The table lists the density of states near the Fermi level and Debye temperature of 9 crystals of the CsCl type, calculated with PBE in VASP. The mean atomic mass follows from the formula alone and does not come from the calculations.

```
crystal,DOS within 0.2 eV of the Fermi level (states/eV per atom),elastic Debye temperature (K),mean atomic mass (u)
HfRu,0.231,347,139.78
TiRu,0.258,487,74.47
ZrRu,0.304,380,96.15
AlCo,0.441,615,42.96
NiB,0.459,501,34.75
InNi,0.469,276,86.76
ZnPb,0.480,73,136.29
MnCo,0.874,522,56.94
LaZn,1.070,222,102.14
```

The Debye temperature is highest for AlCo and lowest for ZnPb. There is a tendency for the Debye temperature to be lower where the mean atomic mass is higher. The tendency does not hold for HfRu and LaZn. Although HfRu has a higher mean atomic mass, 139.78 u compared with 102.14 u, its Debye temperature of 347 K is higher than the 222 K of LaZn.